**Computed lattice parameter a, elastic constant C44 and Fermi velocity of crystals with the Heusler structure**

Here is a table of 16 crystals with the Heusler structure with their lattice parameter a, elastic constant C44 and Fermi velocity, all calculated with r2SCAN in the unnamed plane-wave code.

| crystal | a (Å) | C44 (GPa) | mean Fermi velocity (×10⁵ m/s) |
|---|---|---|---|
| IrWGe2 | 6.155 | 37 | 5.11 |
| AlNi2W | 5.863 | 118 | 4.26 |
| Al2FeRh | 5.832 | 137 | 5.24 |
| ZnNi2Ge | 5.736 | 85 | 6.85 |
| Ti2TaW | 6.422 | 42 | 3.97 |
| AlRu2W | 6.091 | 128 | 2.52 |
| Al2RhOs | 5.972 | 138 | 9.27 |
| Ac2ZnPb | 8.106 | 24 | 4.06 |
| Zn2CuAu | 6.092 | 65 | 14.29 |
| GaFeCo2 | 5.672 | 154 | 4.88 |
| Al2CuRh | 5.948 | 109 | 8.94 |
| Ac2ZnGe | 7.796 | 26 | 4.13 |
| MnNi2Ge | 5.767 | 90 | 5.06 |
| PtWGe2 | 6.224 | 49 | 7.15 |
| AlGaCo2 | 5.665 | 148 | 2.85 |
| LiGa2Rh | 6.007 | 89 | 9.01 |

Looking at the elastic constant C44, the range runs from 24 GPa for Ac2ZnPb up to 154 GPa for GaFeCo2. On the whole, the lattice parameter a goes down as the elastic constant C44 goes up: where the elastic constant C44 is higher, the lattice parameter a is usually smaller. AlRu2W goes against this. Its elastic constant C44 is higher than that of ZnNi2Ge (128 GPa against 85 GPa), yet its lattice parameter a is larger (6.091 Å against 5.736 Å). Al2RhOs and MnNi2Ge are another exception: Al2RhOs has the higher elastic constant C44 of the two (138 GPa against 90 GPa), yet its lattice parameter a is larger, at 5.972 Å compared with 5.767 Å for MnNi2Ge. Averaged over the 6 entries that contain aluminium, the elastic constant C44 is 130 GPa, compared with 66 GPa for the remaining ones.